These 12 films with (010) faces that contain copper are listed with their mean nearest-neighbour distance and surface energy, which we calculated with r2SCAN in the unnamed code.

| crystal | crystal structure | film | mean nearest-neighbour distance (Å) | surface energy (J/m²) |
|---|---|---|---|---|
| Nb2Cu3O8(010) | P-1 | 4.8 Å | 1.859 | 1.39 |
| Cs2CuAuO2(010) | C2/m | 11.6 Å | 2.219 | 0.24 |
| Cu2GeS3(010) | Imm2 | 16.5 Å | 2.220 | 0.38 |
| Cu2SiSe3(010) | Cc | 17.4 Å | 2.308 | 0.39 |
| GaCoCuAs(010) | Pmn2_1 | 11.5 Å | 2.359 | 1.73 |
| Al5Ni2Cu3(010) | Cm | 8.0 Å | 2.420 | 1.68 |
| Al5NiCu4(010) | Cm | 6.1 Å | 2.444 | 1.58 |
| NiCu2(010) | Immm | 10.6 Å | 2.464 | 2.09 |
| AlCu(010) | C2/m | 6.0 Å | 2.477 | 1.42 |
| Cu2GeTe3(010) | Imm2 | 6.3 Å | 2.515 | 0.34 |
| Cu5Pt(010) | C2/m | 11.8 Å | 2.526 | 1.69 |
| Cu2SnTe3(010) | Imm2 | 6.4 Å | 2.558 | 0.31 |

The surface energy spans from Cs2CuAuO2(010), at 0.24 J/m², to NiCu2(010), at 2.09 J/m². Sorting by surface energy does not put the mean nearest-neighbour distance in any recognisable order. The 3 crystals that contain nickel have a mean surface energy of 1.78 J/m². For the others it is 0.88 J/m².